## Table of volume per atom, formation energy and maximum atomic spin moment for crystals that contain fluorine

For 9 crystals that contain fluorine, the volume per atom, formation energy and maximum atomic spin moment were calculated with PBE+U, using VASP. The table collects the results. The mean atomic mass is not a calculated result. It follows directly from the formula.

| crystal | volume per atom (Å³) | formation energy (eV/atom) | mean atomic mass (u) | max. spin moment of an atom (μB) |
|---|---|---|---|---|
| BaCa3Mn4F16 (Cm) | 15.15 | -3.539 | 32.6 | 4.7 |
| RbKFeF4 (P4/mmm) | 17.53 | -2.852 | 36.6 | 3.8 |
| RbInFeF6 (Imma) | 18.28 | -2.835 | 41.1 | 3.8 |
| MgFeCuF6 (P321) | 12.04 | -2.694 | 28.6 | 4.3 |
| LiTl2FeF6 (Fm-3m) | 14.77 | -2.542 | 58.6 | 4.4 |
| VCdCuF6 (P-31c) | 13.87 | -2.488 | 37.9 | 2.0 |
| NbNiO2F2 (C2/c) | 13.33 | -2.448 | 36.9 | 1.0 |
| LiCoRhF6 (P4_2nm) | 11.64 | -2.363 | 31.4 | 2.8 |
| CoCuF5 (Pnma) | 13.18 | -2.025 | 31.1 | 3.2 |

The volume per atom ranges from 11.64 Å³ for LiCoRhF6 to 18.28 Å³ for RbInFeF6. As a rule, though not without exceptions, a larger volume per atom goes with a lower formation energy in this table. RbInFeF6 and BaCa3Mn4F16 go against the tendency. With 18.28 Å³ against 15.15 Å³, the volume per atom of RbInFeF6 is larger, while its formation energy, -2.835 eV/atom, is higher than that of BaCa3Mn4F16, -3.539 eV/atom. For the volume per atom, the mean is 15.66 Å³ over the 4 crystals that contain iron and 13.43 Å³ over all others.